## Crystals of space group P6_3mc compared by elastic constant C44, Poisson's ratio and mean nearest-neighbour distance

The table below lists the elastic constant C44, Poisson's ratio and mean nearest-neighbour distance of 13 crystals of space group P6_3mc, as calculated with PET-OMat-S in UPET.

| crystal | C44 (GPa) | Poisson's ratio | mean nearest-neighbour distance (Å) |
|---|---|---|---|
| FeBC | 52.1 | 0.2033 | 1.7539 |
| Si2GeC3 | 143.3 | 0.1671 | 1.9049 |
| SnC | 79.3 | 0.1986 | 2.1990 |
| NbCrAlC | 123.3 | 0.2239 | 2.2154 |
| AlGaInP3 | 34.1 | 0.2615 | 2.4130 |
| Ga4SbAs3 | 28.4 | 0.2298 | 2.5191 |
| ZnHgSe2 | 17.5 | 0.3221 | 2.5471 |
| CdS | 15.8 | 0.3487 | 2.5701 |
| AlGaInSb3 | 19.7 | 0.2698 | 2.7278 |
| AlGa2Bi3 | 16.6 | 0.2719 | 2.7970 |
| SiPb3 | 7.7 | 0.4229 | 2.7971 |
| CaAuSb | 25.5 | 0.2757 | 2.9030 |
| Cs3K3ZnSe4 | 6.8 | 0.3114 | 3.0342 |

The mean nearest-neighbour distance ranges from 1.7539 Å for FeBC to 3.0342 Å for Cs3K3ZnSe4. A larger mean nearest-neighbour distance is, for the most part, accompanied by a lower elastic constant C44. CaAuSb departs from this trend. Its mean nearest-neighbour distance is larger than that of CdS (2.9030 Å against 2.5701 Å), yet its elastic constant C44 is higher (25.5 GPa against 15.8 GPa). A calculation of this type says nothing about whether a given crystal can be made, and some of those listed here exist only on paper.